The table below lists the defect formation energy and outward shift of the neighbours of 7 point defects in crystals that contain germanium, as calculated with MACE-MPA-0 in MACE.

| crystal | crystal structure | defect | defect formation energy (eV) | mean outward shift of neighbours (Å) |
|---|---|---|---|---|
| SiGe2SnO8 | Imm2 | O vacancy (site 3 of 4), cell of 35 atoms | 4.3 | −0.029 |
| Cu3Ge | P-6m2 | Cu-on-Ge antisite, cell of 36 atoms | −0.3 | −0.047 |
| NiPd2IrGe2 | P2_1/m | Ir-on-Pd antisite (7-fold site), cell of 24 atoms | 1.1 | −0.127 |
| GeSb2Te4 | – | Ge-on-Te antisite (next to 3 Sb), sheet, cell of 28 atoms | 1.1 | −0.160 |
| SiGe3 | C2/m | Si vacancy, +1% biaxial strain in the (11-20) plane, cell of 31 atoms | 1.9 | −0.250 |
| Si14GeC | P-4m2 | Si vacancy (site 3 of 4), cell of 31 atoms | 2.2 | −0.287 |
| Si3Ge | R3m | Si vacancy (next to 4 Si), cell of 27 atoms | 2.2 | −0.572 |

In this set of crystals, the defect formation energy shows no clear dependence on the outward shift of the neighbours. Of the crystals listed, the O vacancy in SiGe2SnO8 has the largest outward shift of the neighbours, at −0.029 Å, and the Si vacancy in Si3Ge the smallest, at −0.572 Å. Taken together, the 4 crystals that contain silicon give a mean outward shift of the neighbours of −0.284 Å, the remaining ones a mean of −0.111 Å. All defects were treated as neutral. Their energies are given for atoms exchanged with the pure elements.